**Values of minimum optical phonon frequency, density and maximum zone-centre phonon frequency without LO shift for crystals that contain titanium**

With PBE in VASP 6.6.1, the minimum optical phonon frequency, density and maximum zone-centre phonon frequency without LO shift were calculated for 8 crystals that contain titanium, and the table collects the results.

| crystal | min. optical phonon at Γ (cm⁻¹) | density (g/cm³) | max. phonon at Γ, no LO shift (cm⁻¹) |
|---|---|---|---|
| HfTiSi4 (P2/c) | 125.3 | 6.166 | 396.63 |
| TiCo3 (Cu3Au type) | 176.3 | 7.978 | 282.82 |
| TiRu2Mo (P4/mmm) | 127.0 | 9.757 | 276.12 |
| Zr2HfTiSe8 (P-42m) | -42.6 | 6.100 | 248.80 |
| TiO2 (R32) | 58.9 | 1.888 | 915.83 |
| CsTi2P2 (I4/mmm) | 46.8 | 3.604 | 380.18 |
| HfTiC (Cmmm) | 69.1 | 8.921 | 642.72 |
| TiAlNi2 (Heusler) | 112.9 | 6.231 | 312.91 |

A higher minimum optical phonon frequency mostly goes with a higher density. The tendency does not hold for HfTiSi4 and HfTiC: the minimum optical phonon frequency of HfTiSi4 is higher (125.3 cm⁻¹ against 69.1 cm⁻¹), but its density, 6.166 g/cm³, is lower than that of HfTiC, 8.921 g/cm³. A further exception is TiO2. Its minimum optical phonon frequency of 58.9 cm⁻¹ is higher than that of Zr2HfTiSe8 (-42.6 cm⁻¹), yet its density of 1.888 g/cm³ is lower than the 6.100 g/cm³ of Zr2HfTiSe8. The table reports imaginary frequencies with a negative sign. Any such mode means that the structure, as given, is not stable.